The table below lists the volume per atom, formation energy and density of 16 crystals that contain silver, all calculated with PBE in VASP 6.6.1.

\begin{tabular}{lrrr}
\hline
crystal & volume per atom (Å³) & formation energy (eV/atom) & density (g/cm³) \\
\hline
La3AgGeS7 (P6\_3) & 23.45 & -1.53 & 4.848 \\
CrAg6SiO8 (R3) & 15.16 & -1.01 & 5.854 \\
CsAgO (I4/mmm) & 28.51 & -0.80 & 4.986 \\
CeAg2As2 (P-3m1) & 22.39 & -0.60 & 7.502 \\
AgCl (Cmcm) & 21.34 & -0.41 & 5.575 \\
In2CuAgSe4 (Aem2) & 27.31 & -0.40 & 5.449 \\
TlAgI2 (P4/mmm) & 33.31 & -0.33 & 7.054 \\
Sc2AlAg5 (R-3m) & 18.39 & -0.26 & 7.408 \\
TlAgSe (Pnma) & 25.39 & -0.24 & 8.528 \\
CaZrAg2Pb2 (P-62m) & 24.36 & -0.19 & 8.650 \\
InCuAgPt (Pmmm) & 16.60 & -0.15 & 12.033 \\
AlCoAgAs (Pm) & 15.63 & -0.06 & 7.137 \\
In3CuAg2Au9 (P3m1) & 20.75 & -0.03 & 12.788 \\
In2Ag (I4/mcm) & 23.41 & -0.03 & 7.979 \\
Mn2In8CuAg (P422) & 21.47 & 0.05 & 7.734 \\
Ag3Bi2 (P-3m1) & 24.97 & 0.09 & 9.863 \\
\hline
\end{tabular}

- There is a general tendency for the formation energy to be higher in crystals whose density is higher.
- Exceptions exist. For InCuAgPt, the density is 12.033 g/cm³ and the formation energy -0.15 eV/atom, for Mn2In8CuAg they are 7.734 g/cm³ and 0.05 eV/atom, so the density of InCuAgPt is higher while its formation energy is lower.
- Of all entries, In3CuAg2Au9 has the highest density at 12.788 g/cm³, and La3AgGeS7 has the lowest density at 4.848 g/cm³.
- Splitting the table, the 4 entries that contain copper come out at a mean density of 9.501 g/cm³, compared with 7.115 g/cm³ for the remainder.